The table lists the density of states near the Fermi level, Fermi velocity, density and mean nearest-neighbour distance of 6 crystals of space group Imm2 that contain arsenic. All values were calculated with PBE in GPAW 26.7.0.

| crystal | DOS within 0.2 eV of the Fermi level (states/eV per atom) | mean Fermi velocity (×10⁵ m/s) | density (g/cm³) | mean nearest-neighbour distance (Å) |
|---|---|---|---|---|
| TaNbBiAs | 0.30 | 3.77 | 11.3 | 2.6946 |
| TaNbSbAs | 0.23 | 3.59 | 10.0 | 2.6743 |
| Ti2AlAs | 0.89 | 2.36 | 4.9 | 2.6077 |
| HfVAsP | 0.63 | 2.04 | 8.2 | 2.5331 |
| NbVAsP | 0.33 | 2.53 | 6.6 | 2.4997 |
| TaVAsP | 0.34 | 2.60 | 8.9 | 2.4970 |

No crystal in the table has a density above that of TaNbBiAs, which is 11.3 g/cm³. None has a density below that of Ti2AlAs, which is 4.9 g/cm³. Crystals with a higher density mostly have a higher Fermi velocity as well. HfVAsP and Ti2AlAs form an exception. HfVAsP has the higher density of the two, with 8.2 g/cm³ against 4.9 g/cm³. Its Fermi velocity, however, is lower, with 2.04 ×10⁵ m/s against 2.36 ×10⁵ m/s. The 3 crystals that contain tantalum have a mean density of 10.1 g/cm³. The remaining crystals have a mean of 6.6 g/cm³.